The table below gives the effective electron mass, mean nearest-neighbour distance and band gap of 8 crystals of space group P-1. All values come from PBEsol calculations carried out in VASP 6.6.1.

| crystal | electron mass (mₑ) | mean nearest-neighbour distance (Å) | band gap (eV) |
|---|---|---|---|
| CsP2H5O8 | 0.50 | 1.33 | 5.470 |
| Cd2B2O5 | 0.43 | 1.56 | 2.544 |
| Al2SiO5 | 0.40 | 1.73 | 5.530 |
| MgSn3O4 | 0.46 | 2.09 | 0.972 |
| Na2ZnSnO4 | 0.29 | 2.16 | 1.873 |
| K4SnO4 | 0.45 | 2.28 | 2.429 |
| RbIn2AgBr8 | 0.36 | 2.70 | 0.752 |
| Tl2SnSe3 | 0.26 | 2.73 | 0.577 |

The table shows a general tendency for the effective electron mass to drop as the mean nearest-neighbour distance grows. Compare MgSn3O4 with Cd2B2O5. The mean nearest-neighbour distance of MgSn3O4 is larger (2.09 Å against 1.56 Å), while its effective electron mass is larger (0.46 mₑ against 0.43 mₑ). Likewise, K4SnO4 reaches a larger mean nearest-neighbour distance than Al2SiO5 (2.28 Å versus 1.73 Å) and still has a larger effective electron mass, with 0.45 mₑ against 0.40 mₑ. Band gaps calculated with PBEsol are usually smaller than measured ones.